For 8 crystals of space group Fm-3m, the elastic constant C44, Poisson's ratio, minimum direct gap and longitudinal speed of sound given here were calculated with LDA, using GPAW 26.7.0.

| crystal | C44 (GPa) | Poisson's ratio | minimum direct gap (eV) | longitudinal speed of sound (km/s) |
|---|---|---|---|---|
| Ca2NbAlO6 | 107 | 0.2592 | 3.099 | 8.9 |
| NbAlPb2O6 | 112 | 0.2818 | 2.557 | 6.1 |
| Cs2TeCl6 | 12 | 0.2850 | 2.600 | 2.9 |
| Ba2TaAsO6 | 79 | 0.2859 | 2.228 | 6.0 |
| Rb2TeCl6 | 13 | 0.2981 | 2.542 | 3.2 |
| K2TeCl6 | 12 | 0.3135 | 2.510 | 3.5 |
| Ba2TaSbO6 | 48 | 0.3187 | 1.628 | 5.6 |
| Tl2TeCl6 | 12 | 0.3323 | 2.399 | 2.8 |

For most pairs of crystals in the table, the one with the larger minimum direct gap has the lower Poisson's ratio. An exception is K2TeCl6 compared with Ba2TaAsO6: its minimum direct gap is larger, 2.510 eV against 2.228 eV, yet its Poisson's ratio, 0.3135, is higher than the 0.2859 of Ba2TaAsO6. For K2TeCl6 2.510 eV, Rb2TeCl6 2.542 eV, Cs2TeCl6 2.600 eV, which differ only by one element moving down a group of the periodic table, the minimum direct gap is larger at each successive step. At the upper end of the minimum direct gap values stands Ca2NbAlO6, with 3.099 eV. At the lower end stands Ba2TaSbO6, with 1.628 eV.